## Calculated maximum gap near the Fermi level and defect formation energy of phosphorus vacancies

The maximum gap near the Fermi level and defect formation energy given here for 10 phosphorus vacancies were obtained by calculation, with PBE as the method and GPAW as the code.

| crystal | crystal structure | defect | max. gap near the Fermi level (eV) | defect formation energy (eV) |
|---|---|---|---|---|
| Al4AsP3 | Amm2 | P vacancy (site 1 of 2), cell of 31 atoms | 0.70 | 4.1 |
| BP | – | P vacancy, sheet, cell of 31 atoms | 0.77 | 6.6 |
| AlIn2As2P | Cm | P vacancy, cell of 35 atoms | 0.59 | 2.8 |
| Na4CuAuP2 | C2/m | P vacancy, cell of 31 atoms | 0.59 | 2.5 |
| Al2AsP | P3m1 | P vacancy, cell of 35 atoms | 0.66 | 4.0 |
| K4HgP2 | R-3m | P vacancy, cell of 27 atoms | 1.04 | 2.0 |
| In4AsP3 | P-43m | P vacancy, cell of 31 atoms | 0.20 | 2.5 |
| B4PN3 | P-43m | P vacancy, cell of 63 atoms | 1.92 | 3.4 |
| MgSnP2 | I-42d | P vacancy, cell of 31 atoms | 0.65 | 1.8 |
| KSbP2S7 | C2 | P vacancy, cell of 32 atoms | 1.08 | 1.9 |

Among all entries, the P vacancy in BP shows the highest defect formation energy and the P vacancy in MgSnP2 the lowest defect formation energy, with values of 6.6 eV and 1.8 eV respectively. No clear connection between the maximum gap near the Fermi level and the defect formation energy can be seen in these results.

All defects are treated as neutral, with energies given for atoms exchanged with the pure elements.